The table lists density of states near the Fermi level and work function for 7 films that contain carbon, calculated with r2SCAN in VASP. Before these calculations, each structure was relaxed with PBEsol.

| crystal | crystal structure | film | DOS within 0.2 eV of the Fermi level (states/eV per atom) | work function (eV) |
|---|---|---|---|---|
| Hf6CN5(100) | C2/m | 20.3 Å | 0.252 | 2.028 |
| ZrTaC2(110) | P4/mmm | 4.6 Å | 0.290 | 2.931 |
| Zr2CS(11-20) | P6_3/mmc | 6.8 Å | 0.502 | 3.198 |
| TaNbC2(110) | P4/mmm | 4.4 Å | 0.332 | 3.214 |
| Ti2Mo2CN3(100) | Imm2 | 5.7 Å | 0.350 | 3.632 |
| NbSiC2(11-20) | P6_3mc | 4.8 Å | 0.222 | 4.003 |
| Si4GeC(010) | Imm2 | 3.7 Å | 0.347 | 4.767 |

At 4.767 eV, the work function of Si4GeC(010) is the largest work function in the table. At 2.028 eV, that of Hf6CN5(100) is the smallest work function. These entries show no clear dependence of the work function on the density of states near the Fermi level. Although Ti2Mo2CN3(100) and Si4GeC(010) have almost equal density of states near the Fermi level (0.350 states/eV per atom, 0.347 states/eV per atom), the work function is 3.632 eV for Ti2Mo2CN3(100) and 4.767 eV for Si4GeC(010).